Computed values: degree of spin polarisation near the Fermi level, density and Fermi velocity of crystals that contain palladium

Below are 9 crystals that contain palladium. For each, the degree of spin polarisation near the Fermi level, density and Fermi velocity were calculated. The calculations used PW91 in SIESTA 5.4.2.

\begin{tabular}{lrrr}
\hline
crystal & degree of spin polarisation (\%) & density (g/cm³) & mean Fermi velocity (×10⁵ m/s) \\
\hline
CoPd (R-3m) & 76.1 & 10.27 & 3.422 \\
MnPd (R-3m) & 56.8 & 8.74 & 5.098 \\
NiPd (R-3m) & 80.0 & 10.32 & 2.811 \\
MnNiPdPt (Pmmm) & 21.1 & 12.32 & 3.477 \\
MnPd3 (Cu3Au type) & 17.1 & 10.26 & 3.542 \\
FePd (CsCl type) & 82.9 & 9.47 & 2.786 \\
Ni3Pd (Cmmm) & 81.0 & 9.75 & 2.394 \\
FePd3 (Cu3Au type) & 44.0 & 10.57 & 3.299 \\
FePd (R-3m) & 70.3 & 9.69 & 3.678 \\
\hline
\end{tabular}

For FePd (CsCl type), the degree of spin polarisation near the Fermi level is 82.9 %. No other crystal here reaches that. At the other end stands MnPd3, with 17.1 %. Crystals with a higher degree of spin polarisation near the Fermi level mostly have a lower Fermi velocity.

MnPd and MnNiPdPt break the tendency. With 56.8 %, the degree of spin polarisation near the Fermi level of MnPd is higher than the 21.1 % of MnNiPdPt. Its Fermi velocity, 5.098 ×10⁵ m/s, is higher than the 3.477 ×10⁵ m/s of MnNiPdPt. 3 crystals in the table contain manganese. Their mean degree of spin polarisation near the Fermi level is 31.7 %. The others average 72.4 %.